### Volumes per atom of crystals of two elements

The numbers below are calculated, not measured. They give volumes per atom for 10 crystals of two elements, from PBE+D3(BJ) runs in VASP. I didn't calculate the mean atomic mass. It's taken from the formula of each crystal.

| crystal | volume per atom (Å³) | mean atomic mass (u) |
|---|---|---|
| Li2O (antifluorite) | 7.73 | 10 |
| CaC8 (P6/mmm) | 10.50 | 15 |
| S3O (Cu3Au type) | 12.79 | 28 |
| CeO2 (fluorite) | 13.36 | 57 |
| MnS (zinc blende) | 14.90 | 43 |
| SiO2 (Fd-3m) | 17.17 | 20 |
| AuSn (NiAs type) | 22.88 | 158 |
| SnCl (wurtzite) | 25.34 | 77 |
| Si2Br3 (P-3m1) | 28.40 | 59 |
| NaTe4 (P4/mmm) | 34.36 | 107 |

The largest volume per atom in the table belongs to NaTe4 (34.36 Å³). The smallest belongs to Li2O (7.73 Å³). Mean atomic mass and volume per atom tend to go together. Where the mean atomic mass is higher, the volume per atom is usually larger too. Compare CeO2 with SiO2. CeO2 has a higher mean atomic mass (57 u against 20 u). Its volume per atom, though, is smaller: 13.36 Å³ against 17.17 Å³. Group the crystals by whether they contain oxygen. The 4 that do have a mean volume per atom of 12.76 Å³. The others come to 22.73 Å³.